**Crystals that contain tin: mean nearest-neighbour distance and band gap**

The calculations used RPBE as implemented in VASP 6.6.1. They were carried out for 10 crystals that contain tin. The table gives the resulting mean nearest-neighbour distance and band gap. The mean atomic mass was taken from the formula. The calculations do not affect it.

| crystal | mean nearest-neighbour distance (Å) | band gap (eV) | mean atomic mass (u) |
|---|---|---|---|
| Si3Sn2C3 (P3m1) | 1.99 | 0.0 | 44.71 |
| SiGeSn2 (P3m1) | 2.68 | 0.0 | 84.53 |
| CuAgSn2 (Pnnm) | 2.75 | 0.0 | 102.21 |
| Pd3Sn (Cu3Au type) | 2.88 | 0.0 | 109.49 |
| SnBi (rock salt) | 3.21 | 0.0 | 163.84 |
| Si3Sn (R3m) | 2.45 | 0.2 | 50.74 |
| SnC (P6_3mc) | 2.22 | 0.6 | 65.36 |
| WSnO5 (Pmc2_1) | 1.93 | 0.8 | 54.65 |
| TiSnO4 (Cmmm) | 2.02 | 1.6 | 38.43 |
| ZrHfGeSnO8 (I-4) | 1.96 | 3.1 | 49.09 |

Where the mean nearest-neighbour distance is larger, the band gap is mostly smaller. Compare Si3Sn with Si3Sn2C3. Si3Sn has the larger mean nearest-neighbour distance of the two, 2.45 Å against 1.99 Å. Its band gap is still larger, 0.2 eV against 0.0 eV. This pair is an exception. The 3 crystals that contain oxygen have a mean band gap of 1.8 eV. The others have a mean of 0.1 eV. WSnO5 and ZrHfGeSnO8 are close in mean nearest-neighbour distance, with 1.93 Å and 1.96 Å. They are far apart in band gap, with 0.8 eV and 3.1 eV.

RPBE usually gives band gaps below the measured values.